# The density and band gap of crystals of two elements from calculation

Using VASP and PBEsol+D3(BJ), we determined the density and band gap of 10 crystals of two elements. The table summarizes these results.

| crystal | density (g/cm³) | band gap (eV) |
|---|---|---|
| MgO (rock salt) | 3.69 | 4.9 |
| GeO2 (R32) | 3.05 | 3.0 |
| CuAu (P4/mmm) | 15.80 | 0.0 |
| SnO2 (R32) | 3.28 | 2.2 |
| NaCl (rock salt) | 2.34 | 5.2 |
| BeO (wurtzite) | 3.07 | 7.6 |
| In2Au (antifluorite) | 10.56 | 0.0 |
| InSe (rock salt) | 6.82 | 0.0 |
| CdO (rock salt) | 8.37 | 0.0 |
| BaF2 (fluorite) | 5.16 | 6.9 |

The density tended to fall as the band gap rose. The tendency did not hold for BaF2 compared with GeO2: with a larger band gap (6.9 eV against 3.0 eV), BaF2 had a higher density, 5.16 g/cm³ against 3.05 g/cm³. A second deviation was observed for BeO, whose band gap of 7.6 eV exceeded the 5.2 eV of NaCl, and whose density of 3.07 g/cm³ was nonetheless higher than that of NaCl (2.34 g/cm³).